# Densities of states near the Fermi level in crystals of space group R3m from calculations

This table lists the densities of states near the Fermi level of 13 crystals of space group R3m. The values were calculated with LDA in SIESTA 5.4.2. The structures used here come from an earlier relaxation with rev-vdW-DF2. The mean atomic mass follows from the formula alone. No calculation was needed for it.

| crystal | mean atomic mass (u) | DOS within 0.2 eV of the Fermi level (states/eV per atom) |
|---|---|---|
| ReMoSe4 | 99.67 | 0.675 |
| Si3PbC6 | 36.35 | 0.184 |
| Si3SnC6 | 27.50 | 0.208 |
| ReMoTe4 | 132.09 | 0.660 |
| Si3Sn2Pb2C3 | 77.21 | 0.329 |
| Si3GeC6 | 22.90 | 0.172 |
| VSe2 | 69.63 | 0.750 |
| GaGeSbTe4 | 110.64 | 0.402 |
| TaSe2 | 112.96 | 0.642 |
| B2TeC | 40.31 | 0.202 |
| Si3C2 | 21.66 | 0.155 |
| Si4GeSnC4 | 35.17 | 0.160 |
| HfSi4SnC4 | 45.76 | 0.267 |

When the mean atomic mass is higher, the density of states near the Fermi level is usually higher too. The trend does not hold for GaGeSbTe4 and VSe2. GaGeSbTe4 has a mean atomic mass of 110.64 u, while VSe2 has 69.63 u. However, GaGeSbTe4 has a density of states near the Fermi level of 0.402 states/eV per atom, which is lower than the 0.750 states/eV per atom of VSe2. The series Si3GeC6 0.172 states/eV per atom, Si3SnC6 0.208 states/eV per atom, Si3PbC6 0.184 states/eV per atom follows one group of the periodic table downward. The density of states near the Fermi level goes up and down along this series. Among these crystals, the density of states near the Fermi level is highest for VSe2, with 0.750 states/eV per atom. It is lowest for Si3C2, with 0.155 states/eV per atom.